Comparing films with (001) faces by ionisation energy, electron affinity and band gap

The table below lists the ionisation energy, electron affinity and band gap of 7 films with (001) faces, all calculated with HSE06 in Quantum ESPRESSO. Before any of these values were calculated, the structures were relaxed using PBE.

```
crystal          crystal structure                     film  ionisation energy (eV)  electron affinity (eV)  band gap (eV)
LuN(001)                 rock salt                   14.3 Å                     3.8                    2.67            1.2
ScN(001)                 rock salt                    6.8 Å                     4.1                    2.89            1.2
SrS(001)                 rock salt                   12.1 Å                     5.2                    1.62            3.6
Sr2Ca3Br10(001)                  –  11 Å, Sr at the surface                     6.8                    1.67            5.1
CaBr2(001)                       –  11 Å, Ca at the surface                     7.1                    1.91            5.2
KBH4(001)                    F-43m                   10.0 Å                     7.6                    0.69            6.9
AlPO4(001)                    P2_1                    9.0 Å                     9.1                    3.70            5.4
```

On the whole, crystals with a larger band gap also have a higher ionisation energy, though the rule is not strict. One pair that breaks the pattern is KBH4(001) and AlPO4(001). Although KBH4(001) has a larger band gap (6.9 eV, compared with 5.4 eV for AlPO4(001)), its ionisation energy is lower (7.6 eV, compared with 9.1 eV).